Calculated ionisation energy, electron affinity and minimum direct gap, films with (11-20) faces

Runs in GPAW with PBE+D3(BJ) gave the ionisation energy, electron affinity and minimum direct gap of the 8 films with (11-20) faces listed in the table. Before these runs, the structures had been relaxed using PBEsol.

```
crystal,crystal structure,film,ionisation energy (eV),electron affinity (eV),minimum direct gap (eV)
BaPbH6(11-20),R-3m,10.9 Å,4.7,4.4,0.541
InBP2(11-20),R3m,7.3 Å,5.0,4.4,0.779
SrBiSbO6(11-20),P312,5.4 Å,6.4,5.1,1.310
CdTe(11-20),wurtzite,6.9 Å,5.4,3.6,1.863
SnC(11-20),wurtzite,"8.9 Å, H-capped",4.6,2.2,2.345
MgZnSe2(11-20),R3m,4.1 Å,6.1,3.1,2.974
K2BrCl(11-20),R-3m,6.8 Å,5.5,1.6,3.862
Ca2BrCl3(11-20),P-6m2,7.1 Å,6.1,2.0,4.157
```

In most cases, a crystal with a larger electron affinity showed a smaller minimum direct gap. SrBiSbO6(11-20) and BaPbH6(11-20) were one exception. Although SrBiSbO6(11-20) had the larger electron affinity (5.1 eV, against 4.4 eV for BaPbH6(11-20)), its minimum direct gap of 1.310 eV was larger than the 0.541 eV of BaPbH6(11-20).